Mean nearest-neighbour distance, formation energy and band gap of crystals that contain gallium

For 12 crystals that contain gallium, the mean nearest-neighbour distance, formation energy and band gap were calculated with r2SCAN using VASP. The results are given in the table.

| crystal | mean nearest-neighbour distance (Å) | formation energy (eV/atom) | band gap (eV) |
|---|---|---|---|
| GaAgRe2 (P4/mmm) | 2.6343 | 0.674 | 0.00 |
| GaBSbP (R3m) | 2.1447 | -0.115 | 0.88 |
| Ga3InSb4 (P3m1) | 2.6813 | -0.203 | 0.00 |
| GaIn4Sb4As (Cm) | 2.6957 | -0.258 | 0.00 |
| AlGa2As2N (Pm) | 2.1629 | -0.398 | 0.00 |
| AlGaIn2As4 (Amm2) | 2.5150 | -0.450 | 0.59 |
| Ga2Se3 (R-3c) | 2.5313 | -0.485 | 0.00 |
| Ga2CdSe4 (I-4) | 2.4559 | -0.745 | 1.93 |
| NaGaS2 (I-42d) | 2.4029 | -1.143 | 3.28 |
| LiGaPdF6 (P-31c) | 1.9415 | -2.373 | 0.00 |
| GaSnF5 (Immm) | 1.9521 | -2.625 | 3.40 |
| Hf2NbGaO8 (I-4) | 1.9190 | -3.253 | 3.46 |

The formation energy ranges from -3.253 eV/atom for Hf2NbGaO8 to 0.674 eV/atom for GaAgRe2. In general, the formation energy is higher where the mean nearest-neighbour distance is larger. One deviation concerns Ga2Se3 and GaBSbP: with 2.5313 Å against 2.1447 Å, Ga2Se3 has the larger mean nearest-neighbour distance, yet its formation energy, -0.485 eV/atom, is lower than the -0.115 eV/atom of GaBSbP.